## Computed maximum shift of a host atom and outward shift of the neighbours of selected antimony vacancies

The table lists the maximum shift of a host atom and outward shift of the neighbours of 11 antimony vacancies. All values were calculated with PBE in VASP.

| crystal | crystal structure | defect | max. shift of a host atom (Å) | mean outward shift of neighbours (Å) |
|---|---|---|---|---|
| La2Au3Sb | Pmm2 | Sb vacancy, +1% biaxial strain in the (001) plane, cell of 23 atoms | 0.29 | -0.24 |
| GaInSb2 | P-4m2 | Sb vacancy, cell of 31 atoms | 0.71 | -0.08 |
| AlGa3InSb5 | R3m | Sb vacancy (next to 1 Al and 3 Ga), cell of 29 atoms | 0.67 | -0.34 |
| GaIn3Sb4 | P-43m | Sb vacancy, cell of 31 atoms | 0.64 | -0.23 |
| AlGa4Sb5 | R3m | Sb vacancy (site 3 of 5), cell of 29 atoms | 0.67 | -0.22 |
| Sb2Te3 | – | Sb vacancy, sheet, cell of 34 atoms | 0.20 | -0.01 |
| Li3SbTe4 | P-43m | Sb vacancy, cell of 31 atoms | 2.43 | -0.65 |
| Ga2SbAs | Pmm2 | Sb vacancy (site 2 of 2), cell of 23 atoms | 0.73 | -0.22 |
| AlGa5Sb6 | P3m1 | Sb vacancy (site 1 of 6), cell of 35 atoms | 0.94 | -0.30 |
| NbFeSb | half-Heusler | Sb vacancy, cell of 23 atoms | 0.02 | 0.00 |
| Sb6Te8Se | Cm | Sb vacancy (site 6 of 6), cell of 29 atoms | 0.19 | 0.02 |

The largest maximum shift of a host atom in the table belongs to the Sb vacancy in Li3SbTe4, with 2.43 Å. The smallest belongs to the Sb vacancy in NbFeSb, with 0.02 Å. The table shows a tendency. A larger outward shift of the neighbours usually comes with a smaller maximum shift of a host atom.

An exception appears with the Sb vacancy in GaInSb2 and the Sb vacancy in La2Au3Sb. With -0.08 Å, the Sb vacancy in GaInSb2 has the larger outward shift of the neighbours, while the Sb vacancy in La2Au3Sb has -0.24 Å. The maximum shift of a host atom of the Sb vacancy in GaInSb2, 0.71 Å, is larger than the 0.29 Å of the Sb vacancy in La2Au3Sb. A further exception involves the Sb vacancy in Ga2SbAs and the Sb vacancy in AlGa3InSb5. The outward shift of the neighbours is -0.22 Å for the Sb vacancy in Ga2SbAs and -0.34 Å for the Sb vacancy in AlGa3InSb5. So the Sb vacancy in Ga2SbAs has the larger outward shift of the neighbours. Its maximum shift of a host atom of 0.73 Å is nevertheless larger than the 0.67 Å of the Sb vacancy in AlGa3InSb5.